**The minimum direct gap, effective hole mass and volume per atom of crystals of four elements, as calculated**

For 13 crystals of four elements, I calculated the minimum direct gap, effective hole mass and volume per atom with PBEsol in Quantum ESPRESSO, and the results are in the table below.

| crystal | minimum direct gap (eV) | hole mass (mₑ) | volume per atom (Å³) |
|---|---|---|---|
| MgZnSi2O6 (C2/c) | 4.220 | 4.8 | 10.936 |
| BaZrAl2O6 (P2_1/c) | 3.969 | 1.4 | 13.621 |
| ScAl2BiO6 (P-3m1) | 2.425 | 1.3 | 11.440 |
| Ba2SrTi3O9 (P4mm) | 2.240 | 1.2 | 12.427 |
| LiLaTi2O6 (I-42m) | 2.139 | 2.3 | 11.141 |
| CaBeSeS (P3m1) | 1.716 | 1.1 | 22.486 |
| MgZn2Cd3S6 (P3m1) | 1.345 | 0.4 | 22.508 |
| Hf4NiPt3Ge4 (R3m) | 1.310 | 0.4 | 18.380 |
| Zr4NiPt3Ge4 (R3m) | 1.273 | 0.5 | 18.526 |
| Rb2SI3Br3 (R3m) | 0.941 | 0.8 | 34.383 |
| LaYAl2Se6 (R32) | 0.651 | 0.3 | 22.779 |
| Cs2AgAuCl6 (I4/mmm) | 0.527 | 0.3 | 28.377 |
| SrHf2PbSe6 (Amm2) | 0.501 | 0.3 | 26.364 |

Broadly speaking, a crystal with a larger minimum direct gap also has a larger effective hole mass, but the pattern is not strict. MgZn2Cd3S6 doesn't follow this. Its minimum direct gap is larger than that of Rb2SI3Br3 (1.345 eV against 0.941 eV), yet its effective hole mass, 0.4 mₑ, is smaller than the 0.8 mₑ of Rb2SI3Br3. Averaged over the 5 crystals that contain oxygen, the effective hole mass comes to 2.2 mₑ. For the rest it is 0.5 mₑ.